This table contains 14 crystals that contain gold. Their formation energy and density were computed in GPAW 26.7.0 with LDA.

```
crystal                formation energy (eV/atom)  density (g/cm³)
K5AuAsP (P6_3mc)                          -0.4528              3.4
Ba2AgAuAs2 (P-6m2)                        -0.8839              7.8
Li2AgAuSn2 (P-6m2)                        -0.3871              8.4
AlAuTe2 (P-3m1)                           -0.1233              8.6
Au2SnPbO4 (P-3m1)                         -0.8271             10.1
Mg4Au3Rh (Im-3m)                          -0.6092             10.3
Nb3Au (Pm-3n)                             -0.1514             11.7
LuAuSn (half-Heusler)                     -0.8870             11.9
Cd2Au (I4/mcm)                            -0.1190             11.9
Nb3Au5 (Im-3m)                             0.1340             15.3
AgAu (WC type)                            -0.0335             15.4
Au5Sn (R32)                               -0.0737             17.3
Au3Rh (Cu3Au type)                         0.1787             18.0
NbAu7 (Im-3m)                              0.1670             18.0
```

Of all entries, Au3Rh has the highest formation energy, at 0.1787 eV/atom, while LuAuSn has the lowest, at -0.8870 eV/atom. Crystals with a higher formation energy tend to have a higher density as well. This tendency is not followed by Li2AgAuSn2 and LuAuSn. Although Li2AgAuSn2 has the higher formation energy (-0.3871 eV/atom, compared with -0.8870 eV/atom for LuAuSn), its density of 8.4 g/cm³ is lower than the 11.9 g/cm³ of LuAuSn.